## Crystals of four elements: Debye temperature, elastic constant C13, mean nearest-neighbour distance and elastic constant C33

We calculated Debye temperature, elastic constant C13, mean nearest-neighbour distance and elastic constant C33 for 13 crystals of four elements. The method was SevenNet-l3i5. The program was SevenNet. The results are listed below.

| crystal | structure | elastic Debye temperature (K) | C13 (GPa) | mean nearest-neighbour distance (Å) | C33 (GPa) |
|---|---|---|---|---|---|
| TaCuAg2Te4 | P-42m | 120 | 10 | 2.6609 | 30.51 |
| Ag3Bi2SbTe6 | P-3m1 | 161 | 38 | 3.0596 | 61.57 |
| Cu2AgAuSn4 | P3m1 | 161 | 54 | 2.6816 | 95.19 |
| Ba3ZnP2O | P4/mmm | 191 | 25 | 2.4893 | 112.87 |
| CaZnSn2O6 | R3 | 394 | 58 | 2.0892 | 128.90 |
| Zr4Ti4CdAg3 | I4mm | 251 | 96 | 2.9000 | 155.96 |
| RbNb4O5F | P4/mmm | 481 | 60 | 2.2063 | 191.07 |
| BaSrRu2O6 | P4/mmm | 433 | 121 | 2.1669 | 231.12 |
| Ti3Co3SiGe2 | P-6 | 406 | 133 | 2.4275 | 231.35 |
| Ta3Co3SiGe2 | P-6 | 296 | 166 | 2.4412 | 235.39 |
| Al2Ga5BiO12 | R3 | 506 | 93 | 1.9540 | 242.00 |
| Ta2Nb2CN3 | P-6m2 | 489 | 278 | 2.2279 | 477.44 |
| CrWMoN3 | R32 | 550 | 165 | 2.1368 | 674.00 |

The mean nearest-neighbour distance ranges from 1.9540 Å for Al2Ga5BiO12 to 3.0596 Å for Ag3Bi2SbTe6. The Debye temperatures mostly run against the mean nearest-neighbour distances. A crystal with a larger mean nearest-neighbour distance usually has a lower Debye temperature. Compare Ta2Nb2CN3 with CaZnSn2O6. The mean nearest-neighbour distance of Ta2Nb2CN3, 2.2279 Å, is larger than the 2.0892 Å of CaZnSn2O6. The Debye temperature of Ta2Nb2CN3, 489 K, is higher than the 394 K of CaZnSn2O6. This goes against the tendency.